The table lists the Young's modulus, density and elastic constant C13 of 7 crystals of space group R3m that contain arsenic, calculated with PET-OMAD-S in UPET.

| crystal | Young's modulus (GPa) | density (g/cm³) | C13 (GPa) |
|---|---|---|---|
| In4BSb4As | 55 | 5.75 | 33 |
| In3B4Sb4As3 | 65 | 5.98 | 56 |
| Ga2In5As7 | 68 | 5.50 | 31 |
| Ga5In2As7 | 80 | 5.38 | 32 |
| InBAs2 | 84 | 5.62 | 52 |
| AlBAs2 | 124 | 4.29 | 50 |
| GaBAs2 | 133 | 5.32 | 46 |

Of the crystals listed, GaBAs2 has the highest Young's modulus, 133 GPa, and In4BSb4As has the lowest, 55 GPa. In most of the table, where the Young's modulus is higher, the density is lower. In3B4Sb4As3 and In4BSb4As run against this tendency. Although the Young's modulus of In3B4Sb4As3 is higher, 65 GPa as against 55 GPa, its density (5.98 g/cm³) is higher than that of In4BSb4As (5.75 g/cm³).